## Data for crystals that contain indium: density and volume per atom

The table below lists the density and volume per atom of 12 crystals that contain indium, as I calculated them with LDA in CP2K 2026.2. No calculation was needed for the mean atomic mass, since the formula fixes it.

| crystal | density (g/cm³) | mean atomic mass (u) | volume per atom (Å³) |
|---|---|---|---|
| InAgSe2 (R-3m) | 7.45 | 95 | 21.2 |
| Ga2In4As5P (P3m1) | 5.48 | 84 | 25.4 |
| CaIn (I4/mmm) | 4.94 | 77 | 26.1 |
| Ga3InP4 (P-4m2) | 4.44 | 56 | 20.9 |
| InB6Sb5P2 (R3m) | 5.72 | 61 | 17.6 |
| InMo (CsCl type) | 10.18 | 105 | 17.2 |
| GaInBAs3 (Imm2) | 5.66 | 70 | 20.5 |
| Al2InSb3 (I-4m2) | 4.92 | 89 | 30.1 |
| AlInSe2 (I4/mcm) | 5.30 | 75 | 23.5 |
| Al3InB2N6 (P1) | 4.26 | 25 | 9.8 |
| AlIn2P3 (I-4m2) | 4.18 | 58 | 23.1 |
| MgInB2C2 (Pmm2) | 4.45 | 31 | 11.5 |

The density of InMo, 10.18 g/cm³, is the highest in the table, and that of AlIn2P3, 4.18 g/cm³, is the lowest. I find that a higher mean atomic mass usually goes with a higher density here.

I note Al2InSb3 and InB6Sb5P2 as one departure from the rule. The mean atomic mass of Al2InSb3 (89 u) is higher than that of InB6Sb5P2 (61 u), and still its density, 4.92 g/cm³, is lower than 5.72 g/cm³. Al2InSb3 is less dense than InB6Sb5P2 even though its atoms are heavier. The reason is that they take up more room, with a volume per atom of 30.1 Å³ against 17.6 Å³.